### Calculated elastic constant C12, elastic constant C33, elastic constant C11 and lattice parameter a of crystals with the wurtzite structure

Calculations with PBE in VASP supply the elastic constant C12, elastic constant C33, elastic constant C11 and lattice parameter a of 11 crystals with the wurtzite structure, and these values make up the table below.

| crystal | C12 (GPa) | C33 (GPa) | C11 (GPa) | a (Å) |
|---|---|---|---|---|
| BeO | 116.95 | 461.92 | 427 | 2.713 |
| WC | 180.78 | 568.29 | 336 | 3.122 |
| MgO | 94.84 | 130.93 | 192 | 3.312 |
| MnO | 111.78 | 131.50 | 153 | 3.439 |
| MgSe | 37.45 | 69.26 | 68 | 4.255 |
| CuI | 31.37 | 72.81 | 60 | 4.289 |
| InAs | 35.44 | 97.23 | 83 | 4.369 |
| GeSn | 29.08 | 103.81 | 89 | 4.386 |
| CdSe | 37.40 | 72.90 | 65 | 4.387 |
| PbS | 53.57 | 96.82 | 53 | 5.025 |
| PbSe | 47.91 | 73.72 | 47 | 5.209 |

The lattice parameter a and the elastic constant C11 tend to move in opposite directions: where the lattice parameter a is larger, the elastic constant C11 is mostly lower. Consider, as a counterexample, GeSn and MgSe. The lattice parameter a is 4.386 Å for GeSn and 4.255 Å for MgSe, whereas the elastic constant C11 is 89 GPa and 68 GPa, so the elastic constant C11 of GeSn is higher despite its larger lattice parameter a. The lattice parameter a is largest for PbSe, which reaches 5.209 Å, and smallest for BeO, which has 2.713 Å.